Calculation results for crystals of space group P-6m2 that contain carbon, volume per atom and density of states near the Fermi level

This table holds calculated volume per atom and density of states near the Fermi level for 8 crystals of space group P-6m2 that contain carbon. The method was SCAN, run in VASP 6.6.1.

| crystal | volume per atom (Å³) | DOS within 0.2 eV of the Fermi level (states/eV per atom) |
|---|---|---|
| Ta2CN | 10.982 | 0.468 |
| Li6CS | 12.145 | 0.090 |
| Li6SeC | 13.231 | 0.083 |
| Ti4InGeC2 | 14.045 | 0.386 |
| Ti4AlInC2 | 14.382 | 0.297 |
| Ti4InSnC2 | 14.814 | 0.349 |
| MgTi4InC2 | 15.137 | 0.525 |
| Li6TeC | 15.416 | 0.082 |

The table shows no clear relation between the volume per atom and the density of states near the Fermi level.